## Crystals of four elements: effective hole mass, minimum direct gap and effective electron mass

Each of the 8 crystals of four elements in the table was calculated with optPBE-vdW in VASP, and the table gives the resulting effective hole mass, minimum direct gap and effective electron mass.

\begin{tabular}{lrrr}
\hline
crystal & hole mass (mₑ) & minimum direct gap (eV) & electron mass (mₑ) \\
\hline
Ca2ScBiO6 (R-3) & 1.5 & 2.2 & 0.8 \\
SiBPN4 (R3) & 1.2 & 4.6 & 1.6 \\
Zn2GaPN4 (I-4) & 1.0 & 2.8 & 0.3 \\
Mg2ZnCdO4 (P3m1) & 1.0 & 0.9 & 0.3 \\
Y3AgAs2Te2 (P-4m2) & 0.9 & 1.2 & 1.0 \\
NaZn2AlTe4 (I-42m) & 0.3 & 1.1 & 0.1 \\
Zn2AlAgTe4 (I-42m) & 0.2 & 0.9 & 0.1 \\
Zn2AlAuTe4 (I-42m) & 0.1 & 0.5 & 0.1 \\
\hline
\end{tabular}

Of all the entries, SiBPN4 reaches the largest minimum direct gap and Zn2AlAuTe4 the smallest, with 4.6 eV and 0.5 eV respectively. There is a general tendency for a larger effective hole mass to go with a larger minimum direct gap. A departure from this pattern is seen for Mg2ZnCdO4 and Y3AgAs2Te2. Their effective hole masses are 1.0 mₑ and 0.9 mₑ, so Mg2ZnCdO4 has the larger effective hole mass, but the minimum direct gaps are 0.9 eV and 1.2 eV, so the minimum direct gap of Mg2ZnCdO4 is smaller. Averaged over the 4 crystals that contain tellurium, the minimum direct gap is 0.9 eV, while the remaining crystals average 2.6 eV.